The table below lists the minimum direct gap and ionisation energy of 8 films with (11-20) faces, all calculated with HSE06 in Quantum ESPRESSO. Before these calculations, all structures were relaxed with a different method, r2SCAN.

| crystal | crystal structure | film | minimum direct gap (eV) | ionisation energy (eV) |
|---|---|---|---|---|
| SrZrO2(11-20) | R3m | 5.5 Å | 0.30 | 2.722 |
| TiSi3C4(11-20) | P3m1 | 6.3 Å | 1.95 | 5.374 |
| CaZn2P2(11-20) | P-3m1 | 8.0 Å | 2.04 | 4.557 |
| B2PN(11-20) | R3m | 5.8 Å | 2.08 | 5.944 |
| YH2Cl(11-20) | P6/mmm | 7.6 Å | 2.94 | 5.857 |
| AlBN2(11-20) | P3m1 | 7.1 Å | 3.64 | 5.632 |
| Al2PN(11-20) | P3m1 | 3.5 Å | 3.74 | 6.354 |
| Al2O3(11-20) | R3m | 6.0 Å | 5.78 | 7.729 |

Crystals with a higher ionisation energy tend to have a larger minimum direct gap as well. Not every pair follows the trend. Compare B2PN(11-20) and AlBN2(11-20): the ionisation energy is 5.944 eV for B2PN(11-20) and 5.632 eV for AlBN2(11-20), while the minimum direct gap is 2.08 eV and 3.64 eV, so here the minimum direct gap is smaller for the crystal whose ionisation energy is higher.